**Calculated distance to the site's neighbours and density of states near the Fermi level of point defects in crystals that contain vanadium**

For this exercise we took 9 point defects in crystals that contain vanadium and calculated their distance to the site's neighbours and density of states near the Fermi level with r2SCAN+rVV10, using the unnamed plane-wave code. The results are in the table.

| crystal | crystal structure | defect | mean distance to neighbours (Å) | DOS within 0.4 eV of the Fermi level (states/eV per atom) |
|---|---|---|---|---|
| VO2 | P4_2/mnm | Pb-doped, cell of 24 atoms | 2.15 | 0.349 |
| V2AuPdS4 | P-3m1 | Mn-doped, cell of 32 atoms | 2.29 | 0.402 |
| V7Co | Im-3m | Ti-doped, cell of 32 atoms | 2.59 | 1.261 |
| V2Se | P4/nmm | Br-doped, cell of 24 atoms | 2.63 | 0.770 |
| V3Ir | Pm-3n | 12.5% Pt | 2.67 | 0.760 |
| VIr3 | Cu3Au type | Ru-doped, cell of 32 atoms | 2.68 | 0.582 |
| V3Si | Pm-3n | 16.7% Cr | 2.69 | 1.048 |
| V3Cu2 | I4/mmm | Zn-doped, cell of 25 atoms | 2.71 | 0.709 |
| VWTe2Se2 | P-6m2 | Sb-doped, cell of 24 atoms | 2.75 | 0.275 |

Sorting the crystals by distance to the site's neighbours did not put the density of states near the Fermi level in any clear order. With a distance to the site's neighbours of 2.68 Å, Ru-doped VIr3 was almost level with V3Si with 16.7% Cr at 2.69 Å. The density of states near the Fermi level, however, was 0.582 states/eV per atom for Ru-doped VIr3 and 1.048 states/eV per atom for V3Si with 16.7% Cr. The largest distance to the site's neighbours in the table belonged to Sb-doped VWTe2Se2, with 2.75 Å, and the smallest to Pb-doped VO2, with 2.15 Å.